**Formation energy, minimum direct gap and volume per atom of crystals that contain arsenic**

The table below lists the formation energy, minimum direct gap and volume per atom of 17 crystals that contain arsenic, all calculated with LDA in CP2K.

| crystal | structure | formation energy (eV/atom) | minimum direct gap (eV) | volume per atom (Å³) |
|---|---|---|---|---|
| AlIn2As3 | I-4m2 | -0.29 | 0.283 | 25.7 |
| Al2GaB2As5 | Imm2 | -0.11 | 0.300 | 18.4 |
| MgPbAsP | I2_12_12_1 | -0.14 | 0.317 | 26.5 |
| GaIn2AsP2 | I-4m2 | -0.25 | 0.334 | 23.9 |
| In6AsP5 | C222 | -0.22 | 0.346 | 25.3 |
| Bi5AsTe3Se3 | P3m1 | -0.16 | 0.388 | 29.3 |
| AlGa3SbAs3 | Pmm2 | -0.28 | 0.425 | 23.6 |
| AlGa2InAs4 | I-42m | -0.33 | 0.493 | 23.5 |
| Ga3InAsP3 | P3m1 | -0.32 | 0.602 | 21.6 |
| AlGa5As6 | Pm | -0.36 | 0.630 | 22.2 |
| Al5Sb2As2P | Cm | -0.37 | 0.864 | 24.1 |
| Al2BAs2P | I-4m2 | -0.23 | 1.007 | 18.4 |
| Ga2AsP | Pmn2_1 | -0.37 | 1.016 | 20.9 |
| Al2In2AsP3 | P3m1 | -0.37 | 1.292 | 23.0 |
| Al5GaAs6 | Pmm2 | -0.47 | 1.471 | 22.3 |
| Al3Ga2As2P3 | Cm | -0.50 | 1.724 | 20.8 |
| Al5InAs2P4 | Cm | -0.51 | 1.726 | 21.5 |

Of all the crystals listed, Al5InAs2P4 has the largest minimum direct gap (1.726 eV) and AlIn2As3 the smallest (0.283 eV). There is an inverse tendency here: a larger minimum direct gap usually comes with a lower formation energy. The tendency does not always hold. For Bi5AsTe3Se3 the minimum direct gap is 0.388 eV, for AlIn2As3 it is 0.283 eV. The formation energy of Bi5AsTe3Se3 is -0.16 eV/atom, which is higher than the -0.29 eV/atom of AlIn2As3. Likewise, when we compare Al2BAs2P with AlGa2InAs4, Al2BAs2P has the larger minimum direct gap of the two, at 1.007 eV versus 0.493 eV, whereas its formation energy, -0.23 eV/atom, is higher than that of AlGa2InAs4, which is -0.33 eV/atom.